## Crystals that contain gallium: formation energy, density and volume per atom

Values of formation energy, density and volume per atom for 10 crystals that contain gallium are given below. They were computed with the unnamed code using PBEsol. Mean atomic masses are obtained from the formulas and are independent of the calculations.

```
crystal              formation energy (eV/atom)  mean atomic mass (u)  density (g/cm³)  volume per atom (Å³)
Ga3SbAs2 (P3m1)                          -0.219                 80.13            5.405                24.619
GaIn2AsP2 (Imm2)                         -0.252                 72.71            4.950                24.390
Ga4AsP3 (Cm)                             -0.380                 55.84            4.478                20.708
Al2Ga4In2As5N3 (Pm)                      -0.207                 61.20            5.434                18.702
ZrAlGa2 (Heusler)                        -0.070                 64.41            6.081                17.590
AlGa2Bi2N5 (I-4m2)                        0.001                 65.44            7.589                14.319
GaCuO2 (Pna2_1)                          -1.206                 41.32            5.884                11.659
GaInB6P4N4 (Cm)                          -0.130                 26.83            3.862                11.537
GaN (wurtzite)                           -0.588                 41.87            6.114                11.371
GaInN2 (R-3m)                             0.060                 53.14            8.050                10.961
```

A higher mean atomic mass mostly goes with a larger volume per atom. One exception: mean atomic mass is 65.44 u for AlGa2Bi2N5 and 55.84 u for Ga4AsP3, while volume per atom is 14.319 Å³ for AlGa2Bi2N5 and 20.708 Å³ for Ga4AsP3, so the volume per atom of AlGa2Bi2N5 is smaller despite its higher mean atomic mass. Of all entries, Ga3SbAs2 has the largest volume per atom, at 24.619 Å³, and GaInN2 the smallest, at 10.961 Å³. The 4 crystals that contain arsenic have a mean volume per atom of 22.105 Å³. For the others, the mean is 12.906 Å³.